Each row is one of 9 crystals of three elements, with its effective hole mass and band gap as calculated with vdW-DF-C09 in SIESTA.

\begin{tabular}{lrrr}
\hline
crystal & structure & hole mass (mₑ) & band gap (eV) \\
\hline
ZrSi3O8 & C2/m & 1.613 & 2.9 \\
Si3CO8 & C2/m & 1.413 & 2.7 \\
BaTiO3 & Amm2 & 1.138 & 2.0 \\
LiLaBr4 & R-3m & 1.552 & 1.9 \\
Ge2SnO6 & C2/c & 2.646 & 1.6 \\
Al6AsP5 & P3m1 & 0.398 & 1.6 \\
AlGaSe5 & I-4 & 0.519 & 1.6 \\
Zn3Te2Se & C222 & 0.202 & 1.2 \\
Ge4Se3S & Pm & 0.385 & 0.6 \\
\hline
\end{tabular}

As a rough rule in this table, a larger effective hole mass goes along with a larger band gap, with some exceptions. Take Ge2SnO6 and Si3CO8, though. The effective hole mass of Ge2SnO6 is larger, 2.646 mₑ to 1.413 mₑ, but its band gap, at 1.6 eV, is smaller than the 2.7 eV of Si3CO8.